Here we compare 17 point defects in crystals that contain arsenic. For each one the table gives the maximum gap near the Fermi level and defect formation energy. The values come from r2SCAN calculations in the unnamed code.

\begin{tabular}{lrrrr}
\hline
crystal & crystal structure & defect & max. gap near the Fermi level (eV) & defect formation energy (eV) \\
\hline
In6As5P & Cm & P-on-As antisite (site 4 of 5), cell of 36 atoms & 0.24 & 0.060 \\
Ga7Sb4As3 & Cm & F interstitial, cell of 29 atoms & 0.29 & -2.160 \\
Ga3Sb2As & Imm2 & H interstitial, cell of 31 atoms & 0.38 & 1.654 \\
AlIn5As6 & Cm & In vacancy (site 2 of 5), cell of 35 atoms & 0.49 & 3.957 \\
K2GeAs2 & Ibam & As vacancy, cell of 29 atoms & 0.51 & 1.739 \\
GaInAsP & Pmm2 & Ga vacancy (site 2 of 3), cell of 23 atoms & 0.71 & 4.288 \\
In4AsP3 & P3m1 & P-on-As antisite, cell of 32 atoms & 0.81 & -0.008 \\
MgBe2As2 & P-3m1 & Be-on-Mg antisite, cell of 45 atoms & 0.85 & 1.940 \\
Al2AsP & R3m & P-on-Al antisite (next to 3 As and 1 P), cell of 64 atoms & 0.98 & 3.305 \\
Al4Ga3AsP6 & R3m & Cu interstitial, cell of 57 atoms & 1.02 & 2.082 \\
Ga3AsN2 & Cmc2\_1 & Ga interstitial, cell of 37 atoms & 1.08 & 5.730 \\
Al2SbAs & R3m & As-on-Sb antisite, cell of 28 atoms & 1.08 & -0.817 \\
Al4In3As7 & R3m & H interstitial, cell of 43 atoms & 1.20 & 1.691 \\
Al4AsP3 & Amm2 & Cu interstitial, cell of 33 atoms & 1.55 & 2.095 \\
Al2GaAs2P & Cm & Cu interstitial, cell of 37 atoms & 1.57 & 2.243 \\
Ga3AsP2 & Cm & P-on-As antisite (site 2 of 2), cell of 36 atoms & 1.76 & -0.144 \\
Al5Ga2InAs2P6 & P1 & As-on-P antisite (site 6 of 6), cell of 32 atoms & 1.84 & 0.172 \\
\hline
\end{tabular}

The maximum gap near the Fermi level neither rises nor falls in any clear way with the defect formation energy here. At the top of the maximum gap near the Fermi level scale stands the As-on-P antisite in Al5Ga2InAs2P6, with 1.84 eV. At the bottom stands the P-on-As antisite in In6As5P, with 0.24 eV. Here the defects are neutral. We give their energies for atoms exchanged with the pure elements.